Crystals that contain tin: minimum direct gaps

Using VASP 6.6.1 with r2SCANh, we calculated the minimum direct gaps of 9 crystals that contain tin. Here are the numbers. For the structures, we relied on a prior relaxation with PBEsol. The mean atomic mass is not a calculated result. It follows directly from the formula.

| crystal | minimum direct gap (eV) | mean atomic mass (u) |
|---|---|---|
| SnO2 (P3_221) | 3.1 | 50.24 |
| SnO2 (P6_3/mmc) | 3.3 | 50.24 |
| ZrSnO3 (P4mm) | 3.0 | 51.59 |
| Ba4ZrTiSn2O12 (I4/mmm) | 3.7 | 55.89 |
| ZnCdCu4Sn2S8 (P-42m) | 1.0 | 57.87 |
| SnC (zinc blende) | 1.6 | 65.36 |
| TiSnPb2O6 (Amm2) | 3.3 | 67.70 |
| ZrSnPb2O6 (P4/mmm) | 3.6 | 72.03 |
| Ti3SnSe8 (P-4) | 1.8 | 74.51 |

For this set of crystals, knowing the mean atomic mass tells us little about the minimum direct gap. If we take only the 6 crystals that contain oxygen, the mean minimum direct gap is 3.3 eV. For the rest it is 1.5 eV. The largest minimum direct gap in the table belongs to Ba4ZrTiSn2O12 (3.7 eV), and the smallest to ZnCdCu4Sn2S8 (1.0 eV).